# Computed lattice parameter a and density for a set of crystals of space group P4/mmm that contain bismuth

The following table gives 6 crystals of space group P4/mmm that contain bismuth together with their lattice parameter a and density, as obtained from WC calculations run in GPAW. The mean atomic mass in the table is not a calculated result. It follows directly from the chemical formula.

```
crystal,a (Å),density (g/cm³),mean atomic mass (u)
LaPbBi2,5.1032,10.6,191.0
BaPbBi2,5.1209,9.7,190.6
YPbBi2,5.1480,10.3,178.5
CaPbBi2,5.0368,9.3,166.3
LiBi,3.3089,7.7,108.0
LaAl2BiO6,3.7732,7.7,49.8
```

The lattice parameter a ranges from 3.3089 Å for LiBi up to 5.1480 Å for YPbBi2. If you sort the table by density, you will find that a higher density generally means a larger lattice parameter a. Look at LaPbBi2 and BaPbBi2 to see that the rule is not strict: LaPbBi2 has a higher density (10.6 g/cm³ against 9.7 g/cm³), but a smaller lattice parameter a (5.1032 Å against 5.1209 Å).